## Films that contain aluminium and their work function and density of states near the Fermi level

What we had here were 6 films that contain aluminium, and for each of them we calculated the work function and density of states near the Fermi level with optB88-vdW, using CP2K. The geometries came from an earlier relaxation with r2SCAN.

| crystal | crystal structure | film | work function (eV) | DOS within 0.2 eV of the Fermi level (states/eV per atom) |
|---|---|---|---|---|
| TaAl5Rh4(110) | P4/mmm | 8.3 Å | 4.873 | 0.48 |
| Al4CuPt(11-20) | R-3m | 8.2 Å | 4.715 | 0.41 |
| AlPd(110) | P2_13 | 13.7 Å | 4.580 | 0.36 |
| Al2RhIr(110) | P4/mmm | 6.3 Å | 5.189 | 0.47 |
| Sr2AlPd2(100) | Fdd2 | 7.7 Å | 3.032 | 0.71 |
| NbAlRu2(110) | Heusler | 6.5 Å | 4.855 | 0.76 |

NbAlRu2(110) stood out with the highest density of states near the Fermi level of the set, 0.76 states/eV per atom, and AlPd(110) with the lowest density of states near the Fermi level, 0.36 states/eV per atom. Here density of states near the Fermi level did not follow work function in either direction in any clear way. The work function alone did not settle the density of states near the Fermi level. TaAl5Rh4(110) at 4.873 eV and NbAlRu2(110) at 4.855 eV were close in work function, yet their densities of states near the Fermi level were 0.48 states/eV per atom and 0.76 states/eV per atom.